Calculated maximum gap near the Fermi level and substitution energy of nitrogen-doped crystals

The table below lists 12 nitrogen-doped crystals with their maximum gap near the Fermi level and substitution energy. All values were calculated with PBEsol in GPAW.

```json
[
  {"crystal": "La2O3", "crystal structure": "C2/m", "defect": "N-doped, −1% biaxial strain in the (11-20) plane, cell of 30 atoms", "max. gap near the Fermi level (eV)": 2.507, "substitution energy (eV)": 5.34},
  {"crystal": "Mg2ZnO3", "crystal structure": "P-3m1", "defect": "N-doped, +3% biaxial strain in the (0001) plane, cell of 24 atoms", "max. gap near the Fermi level (eV)": 2.221, "substitution energy (eV)": 5.01},
  {"crystal": "Ba2ZrHfO6", "crystal structure": "P4/mmm", "defect": "N-doped, cell of 30 atoms", "max. gap near the Fermi level (eV)": 2.165, "substitution energy (eV)": 5.49},
  {"crystal": "YNbSi2O8", "crystal structure": "I-4", "defect": "N-doped, cell of 24 atoms", "max. gap near the Fermi level (eV)": 1.380, "substitution energy (eV)": 4.69},
  {"crystal": "SnSiO4", "crystal structure": "P2_1", "defect": "N-doped, cell of 24 atoms", "max. gap near the Fermi level (eV)": 1.044, "substitution energy (eV)": 4.83},
  {"crystal": "TiSiC2", "crystal structure": "P3m1", "defect": "N-doped, −1.5% biaxial strain in the (0001) plane, cell of 32 atoms", "max. gap near the Fermi level (eV)": 0.941, "substitution energy (eV)": -2.68},
  {"crystal": "TaNbV2O10", "crystal structure": "P4", "defect": "N-doped, cell of 28 atoms", "max. gap near the Fermi level (eV)": 0.835, "substitution energy (eV)": 5.39},
  {"crystal": "Ba3ZrSn2O9", "crystal structure": "P4/mmm", "defect": "N-doped, cell of 30 atoms", "max. gap near the Fermi level (eV)": 0.501, "substitution energy (eV)": 5.08},
  {"crystal": "MnS", "crystal structure": "R-3m", "defect": "N-doped, cell of 28 atoms", "max. gap near the Fermi level (eV)": 0.459, "substitution energy (eV)": 0.90},
  {"crystal": "PtS", "crystal structure": "P4_2/mmc", "defect": "N-doped, −1% biaxial strain in the (001) plane, cell of 32 atoms", "max. gap near the Fermi level (eV)": 0.437, "substitution energy (eV)": 2.94},
  {"crystal": "RbTlO", "crystal structure": "P4/nmm", "defect": "N-doped, cell of 24 atoms", "max. gap near the Fermi level (eV)": 0.415, "substitution energy (eV)": 4.83},
  {"crystal": "MgZnCdO3", "crystal structure": "Cm", "defect": "N-doped, cell of 24 atoms", "max. gap near the Fermi level (eV)": 0.414, "substitution energy (eV)": 5.40}
]
```

Among these crystals, N-doped Ba2ZrHfO6 has the highest substitution energy (5.49 eV) and N-doped TiSiC2 the lowest (−2.68 eV). In this table there is no clear relation between substitution energy and maximum gap near the Fermi level.

N-doped Ba2ZrHfO6 and N-doped MgZnCdO3 have nearly the same substitution energy (5.49 eV and 5.40 eV), but their maximum gap near the Fermi level differs clearly: 2.165 eV against 0.414 eV. Taking only the 9 crystals that contain oxygen, the mean substitution energy comes to 5.12 eV. The rest of the table gives 0.39 eV.

The defect energies are for neutral defects, with atoms exchanged with the pure elements.